Below, the volumes per atom of 16 crystals that contain barium are shown. These values were obtained from PBE calculations in VASP. The column of mean atomic mass comes from the formula, not from the calculations.

| crystal | structure | mean atomic mass (u) | volume per atom (Å³) |
|---|---|---|---|
| BaFeO3 | P6_3/mmc | 48.23 | 13.7 |
| Ba3TaGa3Si2O14 | P321 | 47.06 | 14.6 |
| BaZrO3 | P4mm | 55.31 | 15.2 |
| BaO3 | Cu3Au type | 46.33 | 16.3 |
| BaZr2O3 | P4/mmm | 61.30 | 18.1 |
| Ba2ZrO3 | P6/mmm | 68.98 | 19.8 |
| BaO3 | Cmmm | 46.33 | 21.9 |
| BaH2 | CdI2 type | 46.45 | 25.5 |
| BaCd3Se4 | I4/mmm | 98.81 | 26.4 |
| Ba2C | antifluorite | 95.56 | 30.0 |
| Ba3N2 | Pm-3m | 88.00 | 30.8 |
| BaHgI4 | P4mm | 140.92 | 49.4 |
| Ba7O | R-3m | 122.16 | 52.5 |
| Ba2S | Pmma | 102.24 | 53.9 |
| Ba4Er | I4/mmm | 143.32 | 57.0 |
| Ba8H | F-43m | 122.18 | 57.4 |

- On the whole, the volume per atom is larger in crystals whose mean atomic mass is higher. The trend is not without exceptions.
- BaZrO3 is an exception. Its mean atomic mass is higher than that of BaO3 (Cmmm) (55.31 u against 46.33 u). Yet its volume per atom, 15.2 Å³, is smaller than that of BaO3 (Cmmm), 21.9 Å³.
- A mean volume per atom of 21.5 Å³ is obtained for the 8 crystals that contain oxygen. The remaining crystals give 41.3 Å³.
- The volume per atom ranges from 13.7 Å³ for BaFeO3 to 57.4 Å³ for Ba8H.